Here we look at 10 bismuth interstitials. For each one, PET-OMat-S calculations in UPET gave the defect formation energy and maximum shift of a host atom shown in the table.

| crystal | crystal structure | defect | defect formation energy (eV) | max. shift of a host atom (Å) |
|---|---|---|---|---|
| PtBi2 | Pa-3 | Bi interstitial, cell of 25 atoms | 1.94 | 1.846 |
| BaPd2BiSb | Pmm2 | Bi interstitial, cell of 31 atoms | 2.02 | 2.556 |
| Sr4Bi3 | I-43d | Bi interstitial, cell of 29 atoms | 2.66 | 0.429 |
| LaPtBi | half-Heusler | Bi interstitial, cell of 25 atoms | 2.73 | 0.165 |
| Al5BiSb4 | I-4m2 | Bi interstitial, cell of 51 atoms | 2.77 | 2.186 |
| Bi4BrCl3O4 | Amm2 | Bi interstitial, cell of 25 atoms | 2.85 | 1.520 |
| YPtBi | half-Heusler | Bi interstitial, cell of 25 atoms | 3.60 | 0.203 |
| Bi2SO2 | P-3m1 | Bi interstitial, cell of 31 atoms | 4.08 | 2.511 |
| YNiBi | half-Heusler | Bi interstitial, cell of 25 atoms | 4.46 | 0.243 |
| Bi2SeO2 | I4/mmm | Bi interstitial, cell of 26 atoms | 5.28 | 1.126 |

Among these crystals, the Bi interstitial in LaPtBi has the smallest maximum shift of a host atom (0.165 Å) and the Bi interstitial in BaPd2BiSb the largest (2.556 Å). Knowing the maximum shift of a host atom of a crystal here tells you little about its defect formation energy. Compare the Bi interstitial in BaPd2BiSb and the Bi interstitial in Bi2SO2: the maximum shift of a host atom is almost equal (2.556 Å against 2.511 Å), while the defect formation energy is 2.02 eV against 4.08 eV. The defect energies are for neutral defects, with atoms exchanged with the pure elements.